The table below lists the mean nearest-neighbour distance, density, minimum optical phonon frequency and formation energy of 11 crystals that contain bismuth, as calculated with PBE in VASP.

```
crystal	structure	mean nearest-neighbour distance (Å)	density (g/cm³)	min. optical phonon at Γ (cm⁻¹)	formation energy (eV/atom)
K2Mg2BiSb	P4mm	3.2037	3.777	62.6	-0.537
KLi6BiO6	R-3m	2.0584	4.144	78.7	-1.718
Rb2Mg2BiSb	P4mm	3.2443	4.244	55.2	-0.525
Na2TaBiO6	P4/mmm	2.1680	6.490	-141.7	-1.796
In3BiO6	R3	2.1871	7.631	101.5	-1.446
CuBiSeO	P4/nmm	2.4395	8.576	41.4	-0.660
BiF3	Fm-3m	2.5040	9.135	-141.0	-2.171
Bi2O3	R-3c	2.2898	9.165	67.6	-1.192
In2AuBi	F-43m	3.2345	10.129	38.0	0.032
TiCo2Bi	Heusler	2.6966	10.305	79.2	0.055
Cu2AuBi	F-43m	2.8861	11.957	41.1	0.268
```

In3BiO6 shows the highest minimum optical phonon frequency in the table (101.5 cm⁻¹), while the lowest belongs to Na2TaBiO6 (−141.7 cm⁻¹). No clear connection between the mean nearest-neighbour distance and the minimum optical phonon frequency can be seen among these crystals. Na2TaBiO6 (mean nearest-neighbour distance 2.1680 Å, minimum optical phonon frequency −141.7 cm⁻¹) and In3BiO6 (mean nearest-neighbour distance 2.1871 Å, minimum optical phonon frequency 101.5 cm⁻¹) agree closely in the first property and differ clearly in the second. In the table of phonon frequencies, a negative value denotes an imaginary frequency. Its presence means that the structure is not stable in this form.